Formation energy, extinction coefficient at 589 nm and lattice parameter a of crystals of space group Pnma

This brief covers 7 crystals of space group Pnma. Their formation energy, extinction coefficient at 589 nm and lattice parameter a were calculated with PBEsol, run in VASP. The mean atomic mass is fixed by the formula and does not depend on the calculations.

| crystal | formation energy (eV/atom) | extinction coefficient at 589 nm | a (Å) | mean atomic mass (u) |
|---|---|---|---|---|
| AlInTe2 | -0.2692 | 2.82 | 8.22 | 99 |
| GaIr | -0.2930 | 3.32 | 6.28 | 131 |
| IrGe | -0.3356 | 2.22 | 5.55 | 132 |
| NiGe | -0.3739 | 3.47 | 5.30 | 66 |
| IrSi | -0.7345 | 1.12 | 5.53 | 110 |
| LaLuO3 | -3.5804 | 0.00 | 5.98 | 72 |
| LuYO3 | -3.5917 | 0.00 | 5.83 | 62 |

The formation energy and the extinction coefficient at 589 nm broadly move together: crystals with a higher formation energy generally have a higher extinction coefficient at 589 nm. AlInTe2 and NiGe run against this: AlInTe2 has the higher formation energy (-0.2692 eV/atom against -0.3739 eV/atom), yet its extinction coefficient at 589 nm is lower, 2.82 against 3.47.